Calculated net spin moment per atom and volume per atom of crystals of space group Fm-3m

This entry gives the calculated net spin moment per atom and volume per atom for 15 crystals of space group Fm-3m, obtained with PBE in VASP 6.6.1. The calculations do not produce the mean atomic mass. The formula alone determines it.

```
crystal       net moment per atom (μB)  volume per atom (Å³)  mean atomic mass (u)
Hf9Mn6In14Co                     0.175                 20.04                120.08
Sc6Ga8Tl8Ni7                     0.000                 18.18                 99.08
Zr6Al8Ni8Ir7                     0.000                 15.20                 88.91
Zr6Ga7Co8Ni8                     0.000                 13.62                 68.15
Co9Ni12W2B6                      0.244                  9.84                 57.49
Fe21W2C6                         1.192                  9.89                 55.60
Ni20Sn3C6                        0.000                 10.21                 55.24
Mn21In2P6                        0.960                 12.22                 54.11
Ga6Fe8Ni8Si7                     0.419                 12.17                 52.80
Ti6Ni16Si7                       0.000                 12.01                 49.06
Mn11Cr12B6                       0.035                 10.31                 44.59
MgAl2Fe20B6                      1.336                 10.43                 43.45
K2NiAgF6                         0.100                 15.13                 35.87
V6Be15Ni8                        0.000                  9.59                 31.39
Li6NiCl8                         0.133                 18.02                 25.60
```

Averaged over the 3 crystals that contain iron, the net spin moment per atom is 0.982 μB. The remaining crystals average 0.137 μB. Knowing the net spin moment per atom of a crystal here says little about its mean atomic mass.